**Band gaps of crystals of space group C2 that contain oxygen**

We calculated the band gaps of 19 crystals of space group C2 that contain oxygen with revPBE in GPAW. The table gives the values. The geometries came from an earlier relaxation with PBE. No calculation was needed for the mean atomic mass, which followed from the formula.

<table>
<tr><th>crystal</th><th>band gap (eV)</th><th>mean atomic mass (u)</th></tr>
<tr><td>TaNbAg2O6</td><td>1.56</td><td>59</td></tr>
<tr><td>HfSiO4</td><td>4.93</td><td>45</td></tr>
<tr><td>Na2TaNbO6</td><td>3.89</td><td>42</td></tr>
<tr><td>Li2TaNbO6</td><td>3.83</td><td>38</td></tr>
<tr><td>HfSi2O6</td><td>5.30</td><td>37</td></tr>
<tr><td>SnSiO4</td><td>2.98</td><td>35</td></tr>
<tr><td>SiGe3O8</td><td>3.76</td><td>31</td></tr>
<tr><td>ZrSiO4</td><td>5.03</td><td>31</td></tr>
<tr><td>Si2SnO6</td><td>3.40</td><td>30</td></tr>
<tr><td>ZrSi2O6</td><td>5.38</td><td>27</td></tr>
<tr><td>AlInN2O8</td><td>3.18</td><td>25</td></tr>
<tr><td>Ti2SiO6</td><td>3.61</td><td>24</td></tr>
<tr><td>Si3GeO8</td><td>4.82</td><td>24</td></tr>
<tr><td>TiSiO4</td><td>3.85</td><td>23</td></tr>
<tr><td>TiSi2O6</td><td>4.17</td><td>22</td></tr>
<tr><td>AlGaN2O8</td><td>4.26</td><td>21</td></tr>
<tr><td>AlFeN2O8</td><td>0.52</td><td>20</td></tr>
<tr><td>ScAlN2O8</td><td>3.84</td><td>19</td></tr>
<tr><td>SiCO4</td><td>6.32</td><td>17</td></tr>
</table>

Comparing the band gap with the mean atomic mass gave no clear pattern for the crystals in the table.